Table of band gaps: crystals that contain chlorine

For 6 crystals that contain chlorine we calculated the band gaps with HSE06@PBE in GPAW. The values are set out in the following table. The geometries used here are those obtained from an earlier relaxation with PBEsol. Mean atomic masses are taken from the formulae rather than from the calculations.

```
crystal       structure  mean atomic mass (u)  band gap (eV)
Li3ClO            Pm-3m                    14            6.5
RbCl           P6_3/mmc                    60            5.9
NaAgCl2            R-3m                    50            4.1
Cs2Pb2Br3Cl3       R-3m                   103            2.2
BiSeCl             Pnma                   108            2.2
Ba2AsCl            R-3m                    96            1.7
```

At the top of the range for band gap is Li3ClO, with 6.5 eV. At the bottom is Ba2AsCl, with 1.7 eV. On the whole, crystals with a larger band gap have a lower mean atomic mass. This does not hold for every pair. BiSeCl has the larger band gap (2.2 eV against 1.7 eV for Ba2AsCl), yet its mean atomic mass is higher: 108 u against 96 u.